**Calculated band gap, surface energy relative to the bulk and H2 and electron affinity for films that contain silicon**

We calculated the band gap, surface energy relative to the bulk and H2 and electron affinity of 11 films that contain silicon with PBE, using Quantum ESPRESSO, and collected the results in the table below.

```
crystal          crystal structure              film  band gap (eV)  surface energy against bulk and H2 (J/m²)  electron affinity (eV)
Si7Ge(010)                    Cmm2  19.0 Å, H-capped          0.451                                        0.4                   3.939
SiGe5(010)                    Imm2  18.2 Å, H-capped          0.463                                        0.3                   3.898
SiSn(010)                     Imm2  11.1 Å, H-capped          0.734                                        0.2                   3.896
SiGe(0001)                    R-3m  19.4 Å, H-capped          0.804                                        0.2                   3.772
Si3Ge(11-20)                  P3m1  15.6 Å, H-capped          0.915                                        0.1                   3.530
Si3Sn(11-20)                   R3m   8.1 Å, H-capped          1.175                                        0.1                   3.526
SiGeSn2(11-20)                P3m1   6.4 Å, H-capped          1.524                                        0.2                   3.466
SiC(110)               zinc blende  18.6 Å, H-capped          1.615                                       -0.1                   3.452
Si2Ge(11-20)                  P3m1   7.9 Å, H-capped          1.256                                        0.2                   3.427
Si3GeSn2(11-20)               P3m1   4.2 Å, H-capped          1.905                                        0.2                   3.111
Si2Ge3Sn(100)               Pmn2_1   4.1 Å, H-capped          1.894                                        0.2                   3.100
```

The electron affinity tended to fall as the band gap rose. One deviation concerned SiGeSn2(11-20) and Si2Ge(11-20). Although SiGeSn2(11-20) had the larger band gap, with 1.524 eV against 1.256 eV, its electron affinity (3.466 eV) was larger than that of Si2Ge(11-20) (3.427 eV). The electron affinity ranged from 3.100 eV for Si2Ge3Sn(100) to 3.939 eV for Si7Ge(010).